Calculated transverse speed of sound and mean nearest-neighbour distance of crystals of space group Pmmm

Each of the 18 crystals of space group Pmmm below was calculated with PET-OMat-S in UPET, and the table gives the resulting transverse speed of sound and mean nearest-neighbour distance.

```
crystal    transverse speed of sound (km/s)  mean nearest-neighbour distance (Å)
Ti2AlCu                               3.244                               2.6152
Pb4TeSe2S                             1.667                               3.0748
Hf3VO8                                3.379                               2.1423
CsSnI2Cl                              1.140                               3.2374
AlCoNiPt                              2.572                               2.5922
CsPbI2Cl                              0.938                               3.2872
Ti2AlSb                               2.559                               2.8313
NiAg2Pd                               1.919                               2.7351
TaIrO4                                2.770                               2.0088
MnPd2Ru                               2.513                               2.7081
AlCuIr                                2.457                               2.5153
Sc3AlN4                               5.983                               2.1742
NbCoSi2                               2.770                               2.5787
CoNiPt2                               2.442                               2.6476
Hf2TiRuN4                             3.202                               2.1885
CsGeI2Cl                              1.444                               3.0897
HfTiGa4                               2.411                               2.6399
V2GeSn                                2.599                               2.6650
```

The transverse speed of sound and the mean nearest-neighbour distance tend to run against each other. A higher transverse speed of sound usually comes with a smaller mean nearest-neighbour distance. This does not hold for Ti2AlSb against HfTiGa4. With 2.559 km/s its transverse speed of sound is higher than the 2.411 km/s of HfTiGa4, but its mean nearest-neighbour distance is larger: 2.8313 Å compared with 2.6399 Å. The highest transverse speed of sound in the set belongs to Sc3AlN4 at 5.983 km/s, the lowest to CsPbI2Cl at 0.938 km/s. The series CsGeI2Cl 1.444 km/s, CsSnI2Cl 1.140 km/s, CsPbI2Cl 0.938 km/s differs in one element only, taken from successive rows of one group. The transverse speed of sound falls throughout.